**Point defects in crystals that contain tin: change in volume per atom and distance to the site's neighbours**

Here we collect 8 point defects in crystals that contain tin. For each one the table gives the change in volume per atom and distance to the site's neighbours, calculated with TPSS using VASP 6.6.1.

| crystal | crystal structure | defect | change in volume (%) | mean distance to neighbours (Å) |
|---|---|---|---|---|
| SnC | zinc blende | 25% B | −17.352 | 1.74 |
| Ca2Sn3Pb3 | P-4m2 | 25% Y | −1.091 | 3.39 |
| SiGe5Sn2 | P3m1 | 25% Sb | 1.027 | 2.69 |
| ThPdSn | half-Heusler | 25% As | −2.044 | 2.91 |
| CdCu2SnTe4 | I-42m | Pd-doped, cell of 32 atoms | 0.418 | 2.64 |
| MgSnAs2 | I-42d | Sb-doped, cell of 32 atoms | 2.420 | 2.77 |
| SnO2 | rutile | 25% Ge | 35.301 | 2.60 |
| Sn2TeS3 | Ima2 | 8.33% Cl | 0.830 | 2.82 |

- We do not see any clear link between distance to the site's neighbours and change in volume per atom for these crystals.
- The distance to the site's neighbours ranges from 1.74 Å for SnC with 25% B up to 3.39 Å for Ca2Sn3Pb3 with 25% Y.
- Pd-doped CdCu2SnTe4 and SnO2 with 25% Ge almost match in distance to the site's neighbours, at 2.64 Å and 2.60 Å, but differ clearly in change in volume per atom, at 0.418 % and 35.301 %.